For 17 crystals of space group I-4m2, I calculated the density of states near the Fermi level and mean nearest-neighbour distance with PBE in VASP, and the results are in the table below.

| crystal | DOS within 0.2 eV of the Fermi level (states/eV per atom) | mean nearest-neighbour distance (Å) |
|---|---|---|
| SrZnPdGe2 | 0.35 | 2.73 |
| NbWO4 | 0.25 | 2.00 |
| SrZnPdPb2 | 0.37 | 2.96 |
| SrZnGa2Pd | 0.50 | 2.74 |
| BaNiCuP2 | 0.62 | 2.52 |
| YCoCuP2 | 0.34 | 2.43 |
| CaNiPCl | 0.64 | 2.50 |
| FeNiB2 | 0.60 | 1.96 |
| SrZnPdSi2 | 0.32 | 2.64 |
| SiPb | 0.49 | 2.91 |
| Ti2Mo2CN | 0.82 | 2.03 |
| Ga2InAsN2 | 0.13 | 2.15 |
| Si5Ge3C2 | 0.13 | 2.16 |
| Ga3Sb2P5 | 0.17 | 2.48 |
| ZrNiMoSi2 | 0.74 | 2.49 |
| GaSb2As2P | 0.33 | 2.62 |
| SrZnPdSn2 | 0.37 | 2.89 |

The 4 crystals that contain nickel have a mean density of states near the Fermi level of 0.65 states/eV per atom, and the others one of 0.35 states/eV per atom. For these crystals, the mean nearest-neighbour distance does not follow the density of states near the Fermi level in any obvious way.

Calculations of this kind don't show whether all of these crystals can actually be made, and some of them exist only on paper.